The table below gives the density and elastic constant C11 of 9 crystals of three elements, all calculated with PET-MAD-S 1.6 in UPET.

```
crystal                density (g/cm³)  C11 (GPa)
TaMoC2 (P4/mmm)                 11.636     426.50
Si5PbN8 (I-4)                    5.108     348.79
Al6SbN5 (P3m1)                   3.772     280.68
HfPt4Ge (P-6m2)                 17.533     247.43
Bi2SeO2 (I4/mmm)                 9.458     160.88
Si4Ge5Sn3 (P3m1)                 4.634     110.92
InAg2Au (P-3m1)                 11.652     100.29
InCuAu (half-Heusler)           10.304      88.26
CsSnAs (P6_3mc)                  5.002      39.58
```

For this set, the density and the elastic constant C11 appear unrelated.